Crystals of three elements: minimum direct gap and volume per atom

I calculated the minimum direct gap and volume per atom of 15 crystals of three elements with PBEsol+D3, using SIESTA, and the values are collected in the table below.

```
crystal	structure	minimum direct gap (eV)	volume per atom (Å³)
MgZnO2	I4_1/amd	3.3	9.41
Al4Sb3As	I-42m	1.1	27.54
Al3As2P	I-4m2	1.8	22.09
AlGa2Sb3	P3m1	0.4	28.71
SrSiO3	cubic perovskite	3.6	9.73
Al2Ga3As5	R3m	0.9	22.85
Zn4S3O	Cm	0.8	17.05
AlAuO2	P6_3/mmc	1.8	10.99
Ga2InP3	P6_3mc	0.9	21.87
In2Ge2O7	C2/m	1.8	13.08
BaSnF4	P4/nmm	3.4	16.59
AlAgSe2	R-3m	1.2	22.59
LiGaTe2	I-42d	1.8	28.60
MgAl2O4	spinel	5.2	9.53
Al3SbAs2	I-4m2	1.2	24.95
```

I get the largest volume per atom for AlGa2Sb3 (28.71 Å³) and the smallest volume per atom for MgZnO2 (9.41 Å³). I see a general trend: a larger volume per atom usually comes with a smaller minimum direct gap. An exception I noticed is LiGaTe2: its volume per atom of 28.60 Å³ is above the 17.05 Å³ of Zn4S3O, but its minimum direct gap, 1.8 eV, is larger than the 0.8 eV I get for Zn4S3O. I averaged the volume per atom separately: 11.63 Å³ for the 6 crystals that contain oxygen, and 23.98 Å³ for the rest.